This table lists 12 crystals that contain magnesium together with their shear modulus, Poisson's ratio, elastic constant C44 and Grüneisen parameter, each computed with LDA as implemented in VASP.

| crystal | structure | shear modulus (GPa) | Poisson's ratio | C44 (GPa) | Grüneisen parameter at 300 K |
|---|---|---|---|---|---|
| MgPtSb | half-Heusler | 39 | 0.3412 | 41.88 | 1.81 |
| Li2MgTl | Heusler | 22 | 0.2358 | 43.38 | 1.65 |
| MgS | rock salt | 58 | 0.2173 | 56.80 | 1.63 |
| Mg2Si | antifluorite | 48 | 0.1842 | 47.57 | 1.34 |
| Li2MgIn | Heusler | 26 | 0.2174 | 47.53 | 1.56 |
| MgHg | CsCl type | 16 | 0.3862 | 27.58 | 2.23 |
| MgO | zinc blende | 47 | 0.3392 | 83.71 | 0.72 |
| MgB2 | P6/mmm | 131 | 0.1806 | 81.86 | 1.30 |
| MgTl | CsCl type | 6 | 0.4354 | 9.23 | 2.08 |
| MgNiSb | half-Heusler | 52 | 0.2786 | 51.24 | 1.70 |
| Li2MgPb | Heusler | 22 | 0.2452 | 42.75 | 1.62 |
| MgRh | CsCl type | 67 | 0.2941 | 86.40 | 1.78 |

The largest Grüneisen parameter in the table belongs to MgHg (2.23), and the smallest to MgO (0.72). In broad terms, the Grüneisen parameter tends to be larger where the Poisson's ratio is higher. MgO and MgS run counter to this tendency. The Poisson's ratio of MgO (0.3392) exceeds that of MgS (0.2173), whereas the Grüneisen parameter of MgO (0.72) is smaller than that of MgS (1.63). MgPtSb and MgO have nearly the same Poisson's ratio (0.3412 and 0.3392) but clearly different values of the Grüneisen parameter (1.81 and 0.72).